The following table gives maximum shift of a host atom and defect formation energy for 12 point defects in crystals that contain phosphorus, as calculated by MACE 0.3.16 at the MACE-MPA-0 level.

\begin{tabular}{lrrrr}
\hline
crystal & crystal structure & defect & max. shift of a host atom (Å) & defect formation energy (eV) \\
\hline
Na4HgP2 & R-3m & P interstitial, cell of 29 atoms & 2.0 & 1.037 \\
NbP & I4\_1md & Nb interstitial, cell of 37 atoms & 1.6 & 6.506 \\
BPO4 & I-4 & B interstitial, cell of 31 atoms & 1.5 & 3.739 \\
GaAlP2 & P3m1 & P vacancy (next to 3 Al and 1 Ga), cell of 31 atoms & 0.6 & 3.256 \\
GaIn5Sb2P4 & C222 & In vacancy (site 1 of 3), cell of 23 atoms & 0.5 & 1.484 \\
AlGaAsP & Pmm2 & Ga vacancy, cell of 31 atoms & 0.4 & 3.049 \\
LaP3O9 & C222\_1 & O vacancy (site 4 of 5), cell of 25 atoms & 0.4 & 4.542 \\
ZrP2 & Pnma & Zr interstitial, cell of 25 atoms & 0.4 & 6.797 \\
Al6GaBP8 & P-42m & P vacancy (next to 3 Al and 1 Ga), cell of 31 atoms & 0.4 & 3.004 \\
LaCo2P2 & I4/mmm & La vacancy, cell of 24 atoms & 0.1 & 3.731 \\
Al3AsP2 & P3m1 & Cu interstitial, cell of 25 atoms & 0.1 & 1.351 \\
AlIn4As4P & Cm & Ar interstitial, cell of 31 atoms & 0.1 & 1.550 \\
\hline
\end{tabular}

Across the listed crystals, defect formation energy and maximum shift of a host atom vary without a clear connection. The defect energies assume neutral defects and exchange of atoms with the pure elements.